For 9 crystals that contain oxygen, the band gaps given in the table were obtained from HSE06@PBE calculations performed with GPAW 26.7.0. The geometries were taken from earlier relaxations performed with PBEsol. The mean atomic mass given in the table follows from the composition alone and does not depend on the calculations.

| crystal | structure | mean atomic mass (u) | band gap (eV) |
|---|---|---|---|
| KClO4 | I4_1/a | 23.1 | 7.626 |
| NaLaO2 | R-3m | 48.5 | 5.504 |
| NaLiTa2O6 | Amm2 | 48.8 | 4.328 |
| Cd2Sb2O7 | Fd-3m | 52.8 | 2.125 |
| BaMo2PbO8 | I-4 | 55.4 | 4.492 |
| Sr4TeO3 | Pm-3m | 65.8 | 3.536 |
| RbCdH2I3O | Cc | 74.6 | 3.631 |
| SrHgO2 | R-3m | 80.1 | 3.954 |
| CsAgO | I4/mmm | 85.6 | 2.953 |

The band gap ranges from 2.125 eV for Cd2Sb2O7 to 7.626 eV for KClO4. The band gap tends to decrease as the mean atomic mass increases, so that crystals whose mean atomic mass is higher mostly show a smaller band gap. For SrHgO2 and Cd2Sb2O7 the tendency does not hold. With 80.1 u, the mean atomic mass of SrHgO2 is higher than the 52.8 u of Cd2Sb2O7, yet its band gap, 3.954 eV, is larger than 2.125 eV.